## Band gap, mean nearest-neighbour distance, surface energy and ionisation energy in a set of films that contain zinc

Here I report calculated band gap, mean nearest-neighbour distance, surface energy and ionisation energy for 12 films that contain zinc. All values come from r2SCAN+D4 calculations carried out in the unnamed plane-wave code.

| crystal | crystal structure | film | band gap (eV) | mean nearest-neighbour distance (Å) | surface energy (J/m²) | ionisation energy (eV) |
|---|---|---|---|---|---|---|
| Mg2Zn3Te5(010) | R3m | 8.7 Å | 2.7 | 2.6359 | 0.380 | 5.755 |
| ZnTe(110) | zinc blende | 8.7 Å | 2.4 | 2.5912 | 0.405 | 5.429 |
| ZnHgSe2(100) | Pna2_1 | 14.3 Å | 1.1 | 2.4646 | 0.346 | 5.716 |
| Zn2Cd2SeS3(11-20) | R3m | 10.0 Å | 2.1 | 2.3838 | 0.524 | 6.098 |
| ZnCdO2(110) | P4/mmm | 6.8 Å | 0.3 | 2.1563 | 0.768 | 4.682 |
| ZnBe3TeSe2S(010) | Cm | 3.8 Å | 2.3 | 2.1387 | 0.822 | 5.742 |
| MgZnO2(110) | P4/mmm | 8.5 Å | 1.9 | 2.1038 | 1.101 | 4.592 |
| Mg3ZnO4(110) | P4/mmm | 4.2 Å | 2.9 | 2.0949 | 1.138 | 4.971 |
| ZnCd3O4(010) | C2/m | 4.9 Å | 0.2 | 2.0271 | 1.493 | 4.862 |
| SrZnO2(010) | Pnma | 8.3 Å | 2.0 | 2.0220 | 1.638 | 4.278 |
| Zn2GaNO2(100) | Cmc2_1 | 9.6 Å | 1.9 | 1.9053 | 1.137 | 5.731 |
| ZnHgO2(11-20) | P3m1 | 5.1 Å | 1.9 | 1.9029 | 0.615 | 6.285 |

I observe a tendency for the surface energy to decrease as the mean nearest-neighbour distance increases, with some exceptions. An exception is found for Mg3ZnO4(110) and ZnHgO2(11-20): the mean nearest-neighbour distance of Mg3ZnO4(110) is larger (2.0949 Å against 1.9029 Å), yet its surface energy is higher (1.138 J/m² against 0.615 J/m²).

Of all entries, SrZnO2(010) has the highest surface energy (1.638 J/m²) and ZnHgSe2(100) the lowest (0.346 J/m²). Averaged over the 7 crystals that contain oxygen, the surface energy is 1.127 J/m². The remaining crystals average 0.495 J/m².